## Crystals of two elements: formation energy, Fermi velocity and mean nearest-neighbour distance

This table records the formation energy, Fermi velocity and mean nearest-neighbour distance obtained for 8 crystals of two elements. All values were calculated with MS2 in VASP.

| crystal | structure | formation energy (eV/atom) | mean Fermi velocity (×10⁵ m/s) | mean nearest-neighbour distance (Å) |
|---|---|---|---|---|
| Al2Pt | antifluorite | -0.860 | 10.140 | 2.5522 |
| TaC | rock salt | -0.577 | 9.838 | 2.2240 |
| AlTc2 | I4/mmm | -0.422 | 4.173 | 2.5949 |
| Al2Ni | antifluorite | -0.398 | 9.153 | 2.4372 |
| MoN | WC type | -0.321 | 6.438 | 2.1785 |
| AlRe2 | I4/mmm | -0.260 | 4.900 | 2.6209 |
| MoGe2 | I4/mmm | -0.258 | 4.009 | 2.6572 |
| BiSb | wurtzite | 0.188 | 3.635 | 2.9630 |

The calculated Fermi velocity was highest for Al2Pt (10.140 ×10⁵ m/s) and lowest for BiSb (3.635 ×10⁵ m/s). A higher formation energy generally went together with a lower Fermi velocity. MoN and AlTc2 did not follow this tendency. MoN had the higher formation energy of the two (-0.321 eV/atom against -0.422 eV/atom), but its Fermi velocity of 6.438 ×10⁵ m/s was higher than the 4.173 ×10⁵ m/s of AlTc2.